## Table of density, Young's modulus and formation energy, crystals that contain oxygen

Here are density, Young's modulus and formation energy of 12 crystals that contain oxygen. Every number comes from a SevenNet-0+D3(BJ) calculation in SevenNet 0.13.0.

```
crystal            density (g/cm³)  Young's modulus (GPa)  formation energy (eV/atom)
ScAl2GaO6 (R3)               4.596                    261                      -2.938
Sc3AlO6 (R3)                 3.944                    223                      -3.498
Ba3Ti2SnO9 (Cmm2)            6.291                    207                      -2.941
ScGaIn2O6 (R-3)              6.128                    165                      -2.204
Sc2GaInO6 (P-6m2)            5.053                    163                      -2.652
MgGa4CdO8 (F-43m)            5.764                    151                      -1.977
YScTaNbO8 (P2)               6.005                    123                      -3.207
KLiBi2O6 (R3)                6.714                    119                      -1.221
HfTiPb2O6 (Amm2)             8.997                    106                      -2.530
MgZn2Cd3O6 (C2)              5.713                     72                      -1.446
Sb2AsPO8 (Pm)                4.644                     48                      -1.642
Hg3PBrO4 (P2_13)             8.485                     16                      -1.190
```

There is an inverse tendency between formation energy and Young's modulus. Where the formation energy is higher, the Young's modulus is mostly lower. ScGaIn2O6 and YScTaNbO8 do not fit the tendency. The formation energy of ScGaIn2O6 is higher (-2.204 eV/atom against -3.207 eV/atom), while its Young's modulus is higher (165 GPa against 123 GPa). The highest Young's modulus in the table belongs to ScAl2GaO6 (261 GPa), the lowest to Hg3PBrO4 (16 GPa). Splitting the table, the 5 crystals that contain scandium average 187 GPa in Young's modulus, against 103 GPa for all others.